GPAW 26.7.0 was used with PBE+D3(BJ) to calculate band gap, electron affinity and layer spacing. The calculations cover 8 sheets that contain tellurium. The table below gives the results.

\begin{tabular}{lrrrr}
\hline
crystal & form & band gap (eV) & electron affinity (eV) & layer spacing (Å) \\
\hline
Y2Te2Se & parallel, Te over Y & 0.664 & 5.0 & 10.21 \\
Bi2TeSe2 & turned 180°, Se over Te & 0.761 & 4.7 & 9.88 \\
Bi4Te3Se3 & 2 layers & 0.523 & 4.7 & 9.86 \\
CuTe2Cl & 2 layers & 0.598 & 4.4 & 5.30 \\
InTe & turned 180°, Te over In & 0.992 & 4.1 & 8.79 \\
MoTe4Br & 2 layers & 0.877 & 4.0 & 6.45 \\
MoTe2 & turned 180°, Te over Mo & 0.813 & 3.9 & 6.84 \\
Ga5InTe6 & 2 layers & 1.194 & 3.7 & 7.45 \\
\hline
\end{tabular}

The data show an inverse tendency. A larger band gap generally comes with a smaller electron affinity. The tendency does not hold for every pair. For InTe, the band gap is larger than for MoTe2 (0.992 eV and 0.813 eV), but the electron affinity is larger (4.1 eV and 3.9 eV). The band gap ranges from 0.523 eV for Bi4Te3Se3 to 1.194 eV for Ga5InTe6. Consider the 3 crystals that contain selenium. Their band gap averages 0.649 eV. The remaining crystals average 0.895 eV.